The density, elastic constant C12 and elastic constant C44 of crystals of space group P3m1 from calculation

The following table gives 12 crystals of space group P3m1 together with their density, elastic constant C12 and elastic constant C44, as obtained from MACE-MPA-0 calculations run in MACE.

| crystal | density (g/cm³) | C12 (GPa) | C44 (GPa) |
|---|---|---|---|
| Co3Ir2Ru | 14.20 | 208 | 99.6 |
| HfTa3As2C2 | 12.73 | 163 | 90.0 |
| TaCoNi3Ge | 10.91 | 195 | 43.2 |
| Cu2Au4Pd3Sn3 | 10.80 | 85 | 20.5 |
| HfTaNb4N6 | 10.21 | 254 | 120.2 |
| LaGd3O6 | 7.84 | 131 | 58.1 |
| SiPbC2 | 7.40 | 90 | 34.9 |
| In6AsP2N3 | 5.65 | 55 | 20.2 |
| GaIn2As3 | 5.21 | 37 | 19.8 |
| AlInSbN | 5.18 | 45 | 24.6 |
| Ga6Sb2P3N | 4.86 | 56 | 26.0 |
| MgGeAsN | 4.24 | 66 | 23.0 |

Co3Ir2Ru stands out with the highest density in the table (14.20 g/cm³), while the lowest density belongs to MgGeAsN (4.24 g/cm³). Crystals with a higher elastic constant C12 tend to have a higher density as well, although the trend is not strict. HfTaNb4N6 and HfTa3As2C2 are an example that does not fit. Although the elastic constant C12 of HfTaNb4N6 is higher (254 GPa, versus 163 GPa for HfTa3As2C2), its density is lower (10.21 g/cm³, versus 12.73 g/cm³). Comparing MgGeAsN with GaIn2As3 gives another counterexample. The elastic constant C12 of MgGeAsN, at 66 GPa, is higher than the 37 GPa of GaIn2As3, whereas its density, at 4.24 g/cm³, is lower than the 5.21 g/cm³ found for GaIn2As3.